Worked example with crystals that contain tantalum: formation energy, volume per atom and density of states near the Fermi level

Below you will find 10 crystals that contain tantalum. Their formation energy, volume per atom and density of states near the Fermi level were calculated with PBE, and VASP 6.6.1 was the program used. Keep in mind that the mean atomic mass needs no calculation of this kind, since the formula already fixes it.

| crystal | formation energy (eV/atom) | volume per atom (Å³) | DOS within 0.2 eV of the Fermi level (states/eV per atom) | mean atomic mass (u) |
|---|---|---|---|---|
| TaWPC (P3m1) | 0.131 | 16.172 | 0.923 | 102 |
| TaNb2 (Fmmm) | -0.002 | 18.171 | 1.458 | 122 |
| TaW (Cmmm) | -0.056 | 17.042 | 0.759 | 182 |
| ZrTi2Ta2Si5 (R3m) | -0.338 | 17.339 | 0.574 | 69 |
| TaNb3Sb2As2 (Cm) | -0.373 | 19.499 | 0.252 | 107 |
| TiTaNb3Ru5 (Pm) | -0.376 | 15.680 | 0.541 | 101 |
| TaNbWSi6 (I4mm) | -0.405 | 14.384 | 0.234 | 70 |
| HfTaN (P4/nmm) | -0.733 | 14.611 | 0.473 | 124 |
| Ta2Nb3CN4 (P3m1) | -0.999 | 11.052 | 0.298 | 71 |
| HfTa3C2O2 (P3m1) | -1.020 | 11.719 | 0.389 | 97 |

The largest volume per atom belongs to TaNb3Sb2As2, at 19.499 Å³. At the other end sits Ta2Nb3CN4, whose volume per atom of 11.052 Å³ is the smallest in the table. Next, compare formation energy and volume per atom. In this table, a higher formation energy usually goes along with a larger volume per atom. Looking closely, TaWPC and TaNb3Sb2As2 do not fit the pattern. The formation energy is 0.131 eV/atom for TaWPC and -0.373 eV/atom for TaNb3Sb2As2, while the volume per atom is 16.172 Å³ for TaWPC and 19.499 Å³ for TaNb3Sb2As2, so the volume per atom of TaWPC is smaller. On average, the volume per atom is 12.981 Å³ for the 3 crystals that contain carbon and 16.675 Å³ for the remaining ones.

With PBE, volumes are usually a little larger than measured ones, so the densities are a little too low.